The numbers below are calculated, not measured: band gap, extinction coefficient at 193 nm and mean nearest-neighbour distance for 6 crystals that contain magnesium, obtained with SCAN in VASP 6.6.1. Only the mean atomic mass is not a result of the calculations, since it is just the formula weight divided by the number of atoms.

```
crystal	structure	mean atomic mass (u)	band gap (eV)	extinction coefficient at 193 nm	mean nearest-neighbour distance (Å)
MgSiAs2	I-42d	50.56	1.5	2.45	2.420
Mg2Si	antifluorite	25.56	0.4	2.21	2.733
Mg7CdSi4	P-43m	32.91	0.0	2.20	2.725
Mg3Cd5Si4	P-43m	62.28	0.0	2.07	2.735
MgCd7Si4	P-43m	76.96	0.0	1.99	2.748
MgSiO3	Cmcm	20.08	6.0	0.05	1.840
```

Sorting by mean nearest-neighbour distance doesn't put the extinction coefficient at 193 nm values in any recognisable order for this table. In this set, MgSiAs2 has the highest extinction coefficient at 193 nm, 2.45, and MgSiO3 the lowest, 0.05.